**Calculated band gaps for crystals of four elements**

The values below were calculated, not measured. They cover band gaps for 8 crystals of four elements and were obtained with revPBE in FLEUR MaX-R8.1. The structures used here came from an earlier relaxation with PBEsol. The mean atomic mass was derived from the formula alone.

\begin{tabular}{lrrr}
\hline
crystal & structure & band gap (eV) & mean atomic mass (u) \\
\hline
Zn4Cu2AuPt & Pmmm & 0.000 & 97.6 \\
GaInAsP & Pmm2 & 0.431 & 72.6 \\
Cs2AgSbCl6 & Fm-3m & 1.270 & 70.8 \\
AlIn2As2N & P3m1 & 0.000 & 70.1 \\
Ba2HfTiO6 & Fm-3m & 2.539 & 59.7 \\
BeCdSeS & P3m1 & 1.206 & 58.1 \\
MgZnCd2O4 & P3m1 & 0.269 & 47.3 \\
Co2NiRuSi8 & P4/mmm & 0.000 & 41.9 \\
\hline
\end{tabular}

Although Cs2AgSbCl6 and AlIn2As2N were close in mean atomic mass (70.8 u, 70.1 u), their band gap was not: 1.270 eV for Cs2AgSbCl6, 0.000 eV for AlIn2As2N. Sorting by mean atomic mass gave no clear order in band gap.